### Point defects in crystals that contain aluminium: defect formation energy and density of states near the Fermi level from calculation

The table below lists the defect formation energy and density of states near the Fermi level of 9 point defects in crystals that contain aluminium, all calculated with PBE in GPAW 26.7.0.

| crystal | crystal structure | defect | defect formation energy (eV) | DOS within 0.4 eV of the Fermi level (states/eV per atom) |
|---|---|---|---|---|
| TaNbAl6 | P4/mmm | Al-on-Ta antisite, cell of 32 atoms | 2.419 | 0.280 |
| AlCu3 | P4/mmm | Cu-on-Al antisite, cell of 32 atoms | 0.940 | 0.317 |
| Al2NiAgRu | I4mm | Al-on-Ag antisite, cell of 25 atoms | -1.790 | 0.455 |
| Al3CuAg2 | P3m1 | H interstitial, cell of 25 atoms | 0.839 | 0.292 |
| Al5Ni2 | P6_3/mmc | Al vacancy (next to 8 Al and 3 Ni), cell of 27 atoms | 0.662 | 0.334 |
| Al2Cu | CdI2 type | Cu vacancy, cell of 26 atoms | 0.800 | 0.293 |
| Al12W | Im-3 | Al interstitial, cell of 27 atoms | 2.090 | 0.302 |
| MnAlFe2 | Heusler | Fe-on-Mn antisite, cell of 32 atoms | 0.291 | 0.878 |
| Al2Si | CdI2 type | Al-on-Si antisite, cell of 27 atoms | -0.116 | 0.417 |

Of all entries, the Al-on-Ag antisite in Al2NiAgRu has the lowest defect formation energy at -1.790 eV, whereas the Al-on-Ta antisite in TaNbAl6 reaches 2.419 eV, the highest defect formation energy listed. Moving to entries with a higher defect formation energy, one usually finds that the density of states near the Fermi level is lower. This does not hold for the Cu-on-Al antisite in AlCu3 compared with the Cu vacancy in Al2Cu. With a higher defect formation energy, 0.940 eV versus 0.800 eV, the Cu-on-Al antisite in AlCu3 nonetheless has a higher density of states near the Fermi level, 0.317 states/eV per atom versus 0.293 states/eV per atom. Only neutral defects are considered here, and the atoms involved are exchanged with the pure elements.